For this table we calculated the refractive index, Debye temperature, density and Young's modulus of 11 crystals that contain phosphorus, using PBEsol as implemented in VASP.

| crystal | structure | long-wavelength refractive index | elastic Debye temperature (K) | density (g/cm³) | Young's modulus (GPa) |
|---|---|---|---|---|---|
| CsPTeH2O3 | Cm | 1.8 | 215 | 3.75 | 28.2 |
| Ca6As2PI3 | C2/m | 2.5 | 257 | 3.77 | 53.9 |
| Mg2PI | R-3m | 2.7 | 311 | 3.70 | 67.3 |
| Mg3AsP | P-3m1 | 3.2 | 374 | 2.96 | 72.0 |
| AlGaInP3 | Imm2 | 3.2 | 392 | 3.85 | 106.9 |
| Al6As5P | Cm | 3.1 | 399 | 3.49 | 102.7 |
| Al4As3P | P-4m2 | 3.0 | 409 | 3.39 | 104.0 |
| Al2AsP | Cm | 3.0 | 443 | 3.07 | 108.2 |
| Al4GaAsP4 | Cm | 3.0 | 469 | 3.00 | 115.5 |
| Sc2AsPO8 | I-4m2 | 2.0 | 644 | 4.05 | 195.9 |
| Li3PO4 | I-42m | 1.6 | 655 | 2.50 | 111.5 |

At the upper end of the Debye temperature range is Li3PO4, with 655 K. At the lower end is CsPTeH2O3, with 215 K. As a rule of thumb for this set, the higher the Young's modulus, the higher the Debye temperature, with some exceptions. The trend does not hold for AlGaInP3 and Al6As5P. AlGaInP3 has a higher Young's modulus than Al6As5P (106.9 GPa and 102.7 GPa). Its Debye temperature of 392 K is still lower than the 399 K of Al6As5P. The 3 crystals that contain oxygen have a mean Debye temperature of 505 K. The others average 382 K.